Results for crystals of four elements: c-axis lattice thermal conductivity at 300 K and maximum zone-centre phonon frequency without LO shift

For 12 crystals of four elements, the c-axis lattice thermal conductivity at 300 K and maximum zone-centre phonon frequency without LO shift were calculated in UPET at the PET-OMat-S level and are listed in the table.

| crystal | structure | c-axis lattice thermal conductivity at 300 K (W/(m K)) | max. phonon at Γ, no LO shift (cm⁻¹) |
|---|---|---|---|
| ZnCu2PbSe4 | I-4 | 3.3 | 194.5 |
| Cd5TeSeS3 | R3m | 2.2 | 274.9 |
| AlGaInSb3 | P3m1 | 9.0 | 303.4 |
| Zn5CdSe2S4 | P3m1 | 6.5 | 322.6 |
| Al2InSb2As | I-4m2 | 7.5 | 324.4 |
| Al4CdAs4Te | R3m | 2.6 | 359.1 |
| Al5SbAs3P | R3m | 13.0 | 424.5 |
| Al3GaIn2P6 | P3m1 | 14.0 | 446.9 |
| YScAl2N4 | R3m | 4.3 | 684.9 |
| AlGaIn2O6 | P-6m2 | 13.1 | 699.1 |
| ScAl2GaN4 | R3m | 5.3 | 737.8 |
| CsAlC2O6 | R-3 | 1.5 | 1403.6 |

The maximum zone-centre phonon frequency without LO shift varies without a clear pattern when the crystals are ordered by c-axis lattice thermal conductivity at 300 K. At the two ends of the c-axis lattice thermal conductivity at 300 K range are Al3GaIn2P6, with 14.0 W/(m K), and CsAlC2O6, with 1.5 W/(m K).